### Results of a calculation of electron affinity, band gap and ionisation energy for films that contain oxygen

In a series of SIESTA calculations with WC, the electron affinity, band gap and ionisation energy were determined for 13 films that contain oxygen, and the table summarizes the outcome. The crystal structures were taken from an earlier relaxation with r2SCAN.

| crystal | crystal structure | film | electron affinity (eV) | band gap (eV) | ionisation energy (eV) |
|---|---|---|---|---|---|
| SiO2(001) | C2/c | 3.4 Å | 3.59 | 4.898 | 8.485 |
| YAlO3(11-20) | R-3c | 7.9 Å | 2.33 | 4.057 | 6.385 |
| ScTaO4(010) | P2/c | 11.3 Å | 2.82 | 3.938 | 6.756 |
| ZrGeO4(001) | I4_1/a | 5.3 Å | 3.55 | 3.650 | 7.201 |
| LaYO3(10-10) | R32 | 6.9 Å | 1.10 | 3.198 | 4.299 |
| Ba2YNbO6(110) | Fm-3m | 5.9 Å | 2.05 | 2.765 | 4.812 |
| MgTi2O5(001) | Cmcm | 5.0 Å | 3.12 | 2.678 | 5.801 |
| MgZnO2(010) | Pmc2_1 | 5.6 Å | 3.04 | 2.289 | 5.332 |
| Li2TiO3(010) | C2/c | 4.3 Å | 3.75 | 2.130 | 5.880 |
| AlInO3(11-20) | R3c | 7.7 Å | 4.76 | 1.789 | 6.552 |
| GaInO3(11-20) | R3c | 10.5 Å | 5.56 | 1.364 | 6.923 |
| Sr2GaSbO6(100) | I4/m | 11.0 Å | 4.91 | 0.926 | 5.838 |
| NbVO4(110) | I4_1md | 4.7 Å | 4.84 | 0.204 | 5.039 |

The band gap of SiO2(001), 4.898 eV, is the largest in the set, whereas that of NbVO4(110), 0.204 eV, is the smallest. On the whole, the electron affinity is smaller where the band gap is larger, even if not every pair of crystals follows this pattern. Not all crystals follow the trend, as SiO2(001) and Ba2YNbO6(110) show. The band gap is larger for SiO2(001) (4.898 eV versus 2.765 eV), but the electron affinity of SiO2(001), 3.59 eV, is larger than that of Ba2YNbO6(110), 2.05 eV.